We calculated the maximum shift of a host atom and gap between filled and empty levels of 19 oxygen interstitials with PBEsol, using VASP 6.6.1. The results are collected in the table.

```
crystal     crystal structure                                                                     defect  max. shift of a host atom (Å)  gap between filled and empty levels (eV)
ZnSe                    I-4m2  O interstitial, +1.2% biaxial strain in the (001) plane, cell of 33 atoms                           0.77                                       1.2
Bi2SeO2                I4/mmm                                           O interstitial, cell of 26 atoms                           0.62                                       0.3
AlIn3P4                 P-4m2                                           O interstitial, cell of 33 atoms                           0.51                                       1.1
LaYCl6                    P-6                                           O interstitial, cell of 25 atoms                           0.84                                       3.3
B3P2N                    Imm2                                           O interstitial, cell of 31 atoms                           0.56                                       0.6
SiO2                   P3_121                                           O interstitial, cell of 28 atoms                           0.63                                       4.6
Si5Ge6Sn                 P3m1                                           O interstitial, cell of 37 atoms                           0.63                                       0.0
GeO2                 P4_2/mnm  O interstitial, −0.5% biaxial strain in the (001) plane, cell of 25 atoms                           0.59                                       1.7
ZrHf2TiO8                  Pm                                           O interstitial, cell of 25 atoms                           0.53                                       2.6
SiGeO4                 P2_1/c                                           O interstitial, cell of 37 atoms                           0.81                                       3.0
Cd2SnO4                  Pbam                                           O interstitial, cell of 29 atoms                           0.71                                       0.2
Ga2O3                    R-3c                                           O interstitial, cell of 41 atoms                           0.73                                       2.1
BaSrZrTiO6              F-43m                                           O interstitial, cell of 31 atoms                           0.51                                       0.3
Si                    diamond                                           O interstitial, cell of 33 atoms                           0.41                                       0.4
GaIn3P4                 P-43m                                           O interstitial, cell of 33 atoms                           0.48                                       0.8
Li3Sb                P6_3/mmc                                           O interstitial, cell of 25 atoms                           1.07                                       0.4
HfGeO4                 I4_1/a                                           O interstitial, cell of 25 atoms                           0.55                                       4.1
ZrHfO4                   Cmmm                                           O interstitial, cell of 25 atoms                           0.71                                       3.6
GaAlN2                  P-4m2                                           O interstitial, cell of 33 atoms                           0.59                                       2.2
```

Of the crystals in the table, the O interstitial in Li3Sb had the largest maximum shift of a host atom (1.07 Å) and the O interstitial in Si the smallest maximum shift of a host atom (0.41 Å). Across the table, the gap between filled and empty levels gave no clear indication of the maximum shift of a host atom. The mean maximum shift of a host atom was 0.52 Å among the 3 crystals that contain phosphorus and 0.67 Å among the rest.